**Change in volume per atom, substitution energy, maximum gap near the Fermi level and distance to the site's neighbours of point defects in crystals that contain aluminium**

Each row is one of 7 point defects in crystals that contain aluminium. The columns give the change in volume per atom, substitution energy, maximum gap near the Fermi level and distance to the site's neighbours. These are calculated values, obtained with PBE+D3(BJ) in VASP 6.6.1.

```
crystal    crystal structure                                                                 defect  change in volume (%)  substitution energy (eV)  max. gap near the Fermi level (eV)  mean distance to neighbours (Å)
Li2AlInS4                I-4                                             Ga-doped, cell of 32 atoms                  -1.7                     -0.34                                3.06                             2.30
Al2SeS                   R3m                                             Ge-doped, cell of 28 atoms                  -1.3                      1.68                                1.30                             2.46
Al4TeSe2S               P3m1  Si-doped, +0.75% biaxial strain in the (0001) plane, cell of 32 atoms                  -0.6                      1.76                                0.32                             2.43
Al4Se3S                 P3m1                                             Cl-doped, cell of 32 atoms                   0.4                      0.94                                0.55                             2.61
Al8Se7S                 P3m1                                             Te-doped, cell of 64 atoms                   0.8                      0.95                                1.15                             2.62
AlBPN                  P-6m2                                             Pb-doped, cell of 36 atoms                   1.1                      4.34                                0.80                             2.07
Al3NO3                  R-3m                                              C-doped, cell of 28 atoms                   1.4                      5.00                                2.34                             1.96
```

C-doped Al3NO3 has the highest substitution energy in the table, 5.00 eV. Ga-doped Li2AlInS4 has the lowest substitution energy, -0.34 eV. In most cases, the change in volume per atom is larger where the substitution energy is higher. This is a tendency, not a rule. Compare Ge-doped Al2SeS and Cl-doped Al4Se3S. Ge-doped Al2SeS has the higher substitution energy, 1.68 eV against 0.94 eV. But its change in volume per atom is smaller, -1.3 % against 0.4 %. This also happens for Si-doped Al4TeSe2S and Te-doped Al8Se7S. Si-doped Al4TeSe2S has a higher substitution energy than Te-doped Al8Se7S (1.76 eV vs. 0.95 eV). Its change in volume per atom is still smaller than that of Te-doped Al8Se7S (-0.6 % vs. 0.8 %). For the 4 crystals that contain selenium, the substitution energy averages 1.33 eV. For the remaining crystals it averages 3.00 eV. The defects are neutral. Their energies are for atoms exchanged with the pure elements.